This data set holds 7 crystals of space group P3m1 with their density and volume per atom, all calculated with PBEsol using the unnamed plane-wave code.

```
crystal     density (g/cm³)  volume per atom (Å³)
Mn5Co9                  9.4                  10.1
HfTa3Nb2N6             12.9                  10.6
CaZn5CdFe5              7.1                  14.8
Zr3Al2MoN2              6.2                  15.2
BaSrPbF6                5.8                  17.4
Hf2Si4Ge5C              6.1                  19.0
AlGa2P3                 3.5                  20.2
```

A larger volume per atom tended to go with a lower density in this table. Not every pair followed it. HfTa3Nb2N6 had a larger volume per atom than Mn5Co9 (10.6 Å³ against 10.1 Å³), but a density of 12.9 g/cm³, which was higher than the 9.4 g/cm³ of Mn5Co9. The higher density of HfTa3Nb2N6 comes entirely from the mass of its atoms. Its mean atomic mass is 83 u, compared with 58 u for Mn5Co9, and this more than makes up for its larger volume per atom. Of all entries, HfTa3Nb2N6 had the highest density, at 12.9 g/cm³, and AlGa2P3 the lowest, at 3.5 g/cm³.

These calculations did not show whether all of these crystals can be made, and some of them exist only on paper.